Table contents: minimum direct gap, effective hole mass and mean nearest-neighbour distance of 6 crystals of four elements, from PBEsol calculations performed with VASP.

```
crystal,structure,minimum direct gap (eV),hole mass (mₑ),mean nearest-neighbour distance (Å)
Y2Al3Ga3N8,Pm,2.51,1.82,1.949
HfTiAl4O10,Amm2,3.29,1.04,1.868
AlGaB3N5,R3m,3.32,0.97,1.624
ZrGePb2N4,Cm,2.27,0.81,2.005
MgZrAlIr,F-43m,1.44,0.62,2.769
Al4SbAs2P,Cm,0.90,0.24,2.439
```

Crystals with a larger minimum direct gap tend to have a smaller mean nearest-neighbour distance. Compared with Al4SbAs2P, MgZrAlIr has a larger minimum direct gap (1.44 eV against 0.90 eV), while its mean nearest-neighbour distance is larger (2.769 Å against 2.439 Å). The mean nearest-neighbour distance of MgZrAlIr, 2.769 Å, is the maximum of the set. The minimum, 1.624 Å, belongs to AlGaB3N5.